**Crystals that contain nitrogen and their minimum direct gap, minimum optical phonon frequency and volume per atom**

So far, 7 crystals that contain nitrogen have been calculated with PBE+D3 in SIESTA 5.4.2, and their minimum direct gap, minimum optical phonon frequency and volume per atom are listed in the table. Unlike the other columns, the mean atomic mass comes from the formula and not from the calculations.

| crystal | minimum direct gap (eV) | min. optical phonon at Γ (cm⁻¹) | volume per atom (Å³) | mean atomic mass (u) |
|---|---|---|---|---|
| LiZnN (half-Heusler) | 0.716 | 390.7 | 9.646 | 28.8 |
| B2PN (Amm2) | 1.313 | 371.1 | 10.739 | 16.7 |
| AlN (wurtzite) | 4.253 | 238.0 | 10.547 | 20.5 |
| MgSiN2 (R3m) | 1.477 | 189.8 | 11.011 | 20.1 |
| GaN (wurtzite) | 1.830 | 142.3 | 11.702 | 41.9 |
| Al5P4N (Imm2) | 0.562 | 107.8 | 18.262 | 27.3 |
| NaNO3 (R-3c) | 3.096 | 55.1 | 12.570 | 17.0 |

Looking across the table, volume per atom tends to fall as minimum optical phonon frequency rises, although the trend is not strict. The trend does not hold for B2PN and AlN. Although B2PN has the higher minimum optical phonon frequency (371.1 cm⁻¹ against 238.0 cm⁻¹), its volume per atom is larger: 10.739 Å³ against 10.547 Å³. At 390.7 cm⁻¹, the minimum optical phonon frequency of LiZnN is the highest in the set, while NaNO3 comes lowest with 55.1 cm⁻¹.